## Crystals of space group P3m1: volume per atom and density

Calculations with r2SCAN+rVV10 in the unnamed plane-wave code gave the volume per atom and density listed here. The table holds 15 crystals of space group P3m1. Mean atomic mass comes from the formula alone. No calculation is needed.

| crystal | volume per atom (Å³) | density (g/cm³) | mean atomic mass (u) |
|---|---|---|---|
| WSiC2 | 11.4 | 8.6 | 59 |
| Si6GeC5 | 12.3 | 3.4 | 25 |
| TaSi3Ge2C2 | 14.8 | 6.1 | 54 |
| AlB2As3 | 17.2 | 4.4 | 46 |
| GeSn3C2 | 20.1 | 6.2 | 75 |
| WSnS4 | 20.7 | 5.8 | 72 |
| SiGeP2 | 23.3 | 2.9 | 41 |
| ZnCdSeS | 23.6 | 5.1 | 72 |
| WSnSe4 | 23.7 | 7.2 | 103 |
| GeSn2Se2S | 24.9 | 5.6 | 83 |
| Zn5HgTe3Se3 | 26.2 | 6.1 | 96 |
| YGa3GeTe7 | 28.5 | 6.1 | 105 |
| Sc5SbTe7Se2 | 29.0 | 5.3 | 93 |
| Zn5CdTe6 | 29.1 | 5.7 | 100 |
| WSnTe4 | 29.4 | 7.7 | 135 |

Sort the crystals by volume per atom. The mean atomic mass then mostly rises along the list. So a larger volume per atom tends to go with a higher mean atomic mass. SiGeP2 and WSiC2 are one exception. The volume per atom of SiGeP2 is larger (23.3 Å³ against 11.4 Å³). But its mean atomic mass is lower (41 u against 59 u). The volume per atom of SiGeP2 is 23.3 Å³. For WSnSe4, it is 23.7 Å³, nearly the same. But the mean atomic mass values are 41 u and 103 u.